The entries in the table are the density, maximum atomic spin moment, mean nearest-neighbour distance and band gap of 8 crystals that contain oxygen, computed with PBEsol in GPAW.

| crystal | density (g/cm³) | max. spin moment of an atom (μB) | mean nearest-neighbour distance (Å) | band gap (eV) |
|---|---|---|---|---|
| MgFeO3 (R-3) | 4.49 | 1.694 | 1.905 | 0.000 |
| VFeO4 (Cmmm) | 5.12 | 1.433 | 1.877 | 0.000 |
| FeSbO2F2 (C2/c) | 5.28 | 3.936 | 1.965 | 0.561 |
| MnGeO3 (R3c) | 5.83 | 4.327 | 1.929 | 0.000 |
| Fe7O8 (R-3m) | 5.84 | 3.584 | 2.067 | 0.000 |
| Sr2FeNiO6 (P4/mmm) | 5.90 | 2.620 | 2.036 | 0.000 |
| SrRuO3 (P4/mbm) | 6.60 | 1.183 | 2.086 | 0.000 |
| MnRu2BiO6 (R3) | 8.28 | 2.721 | 2.004 | 0.000 |

The mean nearest-neighbour distance ranges from 1.877 Å for VFeO4 to 2.086 Å for SrRuO3. On the whole, the density is higher where the mean nearest-neighbour distance is larger. An exception is found in Fe7O8 and MnRu2BiO6, where the crystal with the larger mean nearest-neighbour distance, Fe7O8 (2.067 Å against 2.004 Å), has the lower density, 5.84 g/cm³ against 8.28 g/cm³.